**Computed minimum direct gap and effective electron mass of selected crystals that contain magnesium**

Listed here are the minimum direct gap and effective electron mass of 10 crystals that contain magnesium, as obtained from WC calculations run in GPAW. Structural relaxation was done beforehand, with PBE. One column, the mean atomic mass, comes from the formula rather than from the calculations.

\begin{tabular}{lrrrr}
\hline
crystal & structure & mean atomic mass (u) & minimum direct gap (eV) & electron mass (mₑ) \\
\hline
MgGeO3 & C2/m & 28.99 & 2.64 & 0.335 \\
Mg6Te5S & Cm & 67.99 & 1.81 & 0.189 \\
BaNa2MgPNO8 & P3 & 27.18 & 4.55 & 0.607 \\
MgSiO3 & R3c & 20.08 & 5.12 & 0.425 \\
MgCd5Se3S3 & P3m1 & 76.62 & 0.66 & 0.092 \\
Mg3Zn2Be3S8 & C2/m & 30.45 & 1.76 & 0.630 \\
MgCd2Se2S & Imm2 & 73.19 & 1.03 & 0.117 \\
Mg4Te3Se & P3m1 & 69.87 & 1.86 & 0.191 \\
MgZnCdO3 & P3m1 & 41.68 & 0.95 & 0.188 \\
MgHfO3 & C2/m & 50.16 & 3.81 & 0.414 \\
\hline
\end{tabular}

There is a tendency for the mean atomic mass to be lower when the effective electron mass is larger. Compare Mg3Zn2Be3S8 with MgSiO3. The effective electron mass of Mg3Zn2Be3S8 is larger (0.630 mₑ against 0.425 mₑ), while its mean atomic mass is higher (30.45 u against 20.08 u), contrary to the tendency. The effective electron mass hardly differs between Mg4Te3Se (0.191 mₑ) and MgZnCdO3 (0.188 mₑ), while the mean atomic mass does: 69.87 u for Mg4Te3Se, 41.68 u for MgZnCdO3.